This table covers 9 films that contain molybdenum. The columns give surface energy, work function and mean nearest-neighbour distance, calculated with PBEsol using GPAW 26.7.0.

| crystal | crystal structure | film | surface energy (J/m²) | work function (eV) | mean nearest-neighbour distance (Å) |
|---|---|---|---|---|---|
| W2Mo5(100) | C2/m | 14.0 Å | 3.7 | 4.2 | 2.61 |
| Nb2WMo2(10-11) | R-3m | 11.3 Å | 3.4 | 3.5 | 2.67 |
| WMo(001) | Imma | 4.4 Å | 3.2 | 4.6 | 2.56 |
| W3Mo2Si10(100) | C2/m | 8.3 Å | 2.7 | 4.5 | 2.55 |
| WMoSi3Ge(010) | Amm2 | 9.1 Å | 2.3 | 4.4 | 2.53 |
| WMoN2(100) | Imm2 | 8.5 Å | 2.2 | 4.5 | 2.11 |
| MoSiGe(110) | I4mm | 9.2 Å | 2.2 | 4.3 | 2.55 |
| HfMoAs4(010) | Cm | 6.7 Å | 1.6 | 4.5 | 2.54 |
| TiMo2S4(010) | C2/m | 6.3 Å | 1.1 | 4.8 | 2.34 |

Sorting by the surface energy roughly sorts the crystals by the mean nearest-neighbour distance as well, in the same direction. One exception involves WMoSi3Ge(010) and MoSiGe(110). Of the two, WMoSi3Ge(010) has the higher surface energy, 2.3 J/m² to 2.2 J/m². Its mean nearest-neighbour distance, at 2.53 Å, is smaller than the 2.55 Å of MoSiGe(110).